Crystals of space group P4/mmm: net spin moment per atom and formation energy

This table covers net spin moment per atom and formation energy for 15 crystals of space group P4/mmm. The numbers come from calculations. They were run in GPAW with PBE. The mean atomic mass is known from the formula alone. The calculations do not produce it.

```
crystal     mean atomic mass (u)  net moment per atom (μB)  formation energy (eV/atom)
Ba2MnCoO5                     52                       0.7                      -1.921
Co2NiCu3                      61                       0.6                       0.140
Mn3Co2Ni                      57                       2.1                      -0.020
Fe8Co7Pt                      66                       2.2                      -0.072
Co2Si5                        37                       0.1                      -0.210
Fe9PdPt2                      83                       2.1                      -0.023
TiMn2Co4Sb                    64                       1.4                      -0.187
Co2Ni9Pt                      70                       0.8                      -0.013
MnAlInNi                      64                       0.6                      -0.176
MnIn2Ni                       86                       0.8                       0.058
Al2Fe                         37                       0.0                      -0.295
Mn3Zn2Tl                      83                       1.7                       0.257
AlCo6Mo                       60                       0.2                      -0.117
MnHg3                        164                       0.0                       0.274
NbFePb2O6                     66                       0.4                      -1.674
```

MnHg3 has the highest formation energy in the table, at 0.274 eV/atom. Ba2MnCoO5 has the lowest, at -1.921 eV/atom. The formation energy tends to follow the mean atomic mass. Crystals whose mean atomic mass is higher mostly have a formation energy that is higher. NbFePb2O6 and Mn3Co2Ni break this trend. NbFePb2O6 has the higher mean atomic mass of the two, 66 u against 57 u. Yet its formation energy is lower: -1.674 eV/atom against -0.020 eV/atom. Fe9PdPt2 and Co2NiCu3 break the tendency too. Fe9PdPt2 has the higher mean atomic mass, with 83 u against 61 u. Yet its formation energy is lower. It is -0.023 eV/atom, against 0.140 eV/atom for Co2NiCu3.